**The formation energy and elastic constant C13 of crystals of space group R32**

We calculated the formation energy and elastic constant C13 for 12 crystals of space group R32 with PET-OMat-S in UPET 0.3.1. The results are given in the table.

```
crystal    formation energy (eV/atom)  C13 (GPa)
Cr3Mo3Pb2                      0.5595         79
Cr3Mo3Sn2                      0.2120        132
Co5Mo3                         0.1280        196
Nb5Mo3                         0.0820        177
Mn3Fe8Co                       0.0399         73
Au5Bi                          0.0290        105
Ag3Au2Bi                       0.0282         73
Ag2Au3Bi                       0.0181         88
Ta5Mo3                        -0.0187        173
Cr3Mo3Ge2                     -0.0725        169
Ba3SrSi8                      -0.3121         31
V3S2                          -0.4666        120
```

Reading down the column, we found the highest elastic constant C13 for Co5Mo3 (196 GPa) and the lowest elastic constant C13 for Ba3SrSi8 (31 GPa). The elastic constant C13 did not follow the formation energy in any clear way here. The values Cr3Mo3Ge2 169 GPa, Cr3Mo3Sn2 132 GPa, Cr3Mo3Pb2 79 GPa showed the elastic constant C13 falling at each step as one element was taken further down its group.